Density, volume per atom and density of states near the Fermi level across crystals that contain scandium, as calculated

Using SCAN as implemented in GPAW, we computed the density, volume per atom and density of states near the Fermi level of 16 crystals that contain scandium, and the table shows them side by side. No calculation is behind the mean atomic mass. The formula of each crystal determines it.

| crystal | structure | mean atomic mass (u) | density (g/cm³) | volume per atom (Å³) | DOS within 0.2 eV of the Fermi level (states/eV per atom) |
|---|---|---|---|---|---|
| ScAs | rock salt | 60 | 4.871 | 20.435 | 0.1 |
| ScP | P6_3/mmc | 38 | 3.304 | 19.083 | 0.1 |
| ScAl | CsCl type | 36 | 3.137 | 19.038 | 0.4 |
| ScGa3 | Cu3Au type | 64 | 6.255 | 16.864 | 0.4 |
| ScPt | CsCl type | 120 | 11.487 | 17.351 | 0.5 |
| ScS | rock salt | 39 | 3.622 | 17.656 | 0.5 |
| ScAl2 | cubic Laves | 33 | 3.038 | 18.026 | 0.6 |
| ScInNi2 | Heusler | 69 | 7.752 | 14.843 | 0.6 |
| ScSe | rock salt | 62 | 5.057 | 20.346 | 0.6 |
| ScGa2Mo | Pmm2 | 70 | 6.873 | 16.934 | 0.6 |
| ScPd3 | Cu3Au type | 91 | 9.696 | 15.595 | 0.6 |
| ScCd | CsCl type | 79 | 6.085 | 21.471 | 0.7 |
| LiSc2Pt | Heusler | 73 | 6.862 | 17.663 | 0.8 |
| ScRu | CsCl type | 73 | 7.468 | 16.235 | 0.8 |
| BaScO3 | cubic perovskite | 46 | 5.252 | 14.560 | 1.1 |
| MgSc | CsCl type | 35 | 2.480 | 23.185 | 1.1 |

A larger volume per atom generally goes with a lower density here, although individual crystals may not follow it. One pair that goes against it is ScPt and BaScO3. Although ScPt has the larger volume per atom, 17.351 Å³ compared with 14.560 Å³, its density of 11.487 g/cm³ is higher than the 5.252 g/cm³ of BaScO3. Although ScPt has the larger volume per atom, it is denser than BaScO3. Its mean atomic mass of 120 u, against 46 u for BaScO3, accounts for this fully, since density is mean atomic mass over volume per atom.